### Computed effective electron mass and band gap of crystals of four elements

Calculations with PBEsol+D3(BJ) in SIESTA 5.4.2 supplied the effective electron mass and band gap of the 10 crystals of four elements shown in the table. The geometries used here come from an earlier relaxation with PBE. The mean atomic mass is not a calculated result but follows directly from the chemical formula.

```
crystal      structure  electron mass (mₑ)  mean atomic mass (u)  band gap (eV)
Zn2Al3GaO8          Cm                0.29                    29            2.2
CsGaBrF2          Imm2                0.89                    64            3.1
Zn5TeSeS3         Imm2                0.12                    63            1.0
CsAlBrF2          Imm2                1.52                    56            2.8
MgZn2CdO4         P3m1                0.16                    41            0.5
Zn5CdSeS5         P3m1                0.14                    57            1.3
Rb3KSe2Br12      P-4m2                0.41                    78            1.6
CaLi4B2O6         Pnnm                0.60                    14            4.7
RbK3Se2Br12      P-4m2                0.39                    73            1.5
Al2Ga2AsP3        Fmm2                0.34                    45            1.4
```

Among the crystals listed, CaLi4B2O6 has the largest band gap, at 4.7 eV, and MgZn2CdO4 the smallest band gap, at 0.5 eV. The band gap and the effective electron mass tend to rise together in this table. One departure from the trend concerns Zn2Al3GaO8 and RbK3Se2Br12. The band gap is 2.2 eV for Zn2Al3GaO8 and 1.5 eV for RbK3Se2Br12, while the effective electron mass is 0.29 mₑ and 0.39 mₑ respectively, so the effective electron mass of Zn2Al3GaO8 is smaller. The 4 crystals that contain zinc have a mean band gap of 1.2 eV. For the others, the mean is 2.5 eV. Calculations with PBEsol+D3(BJ) generally yield band gaps smaller than those found in experiment.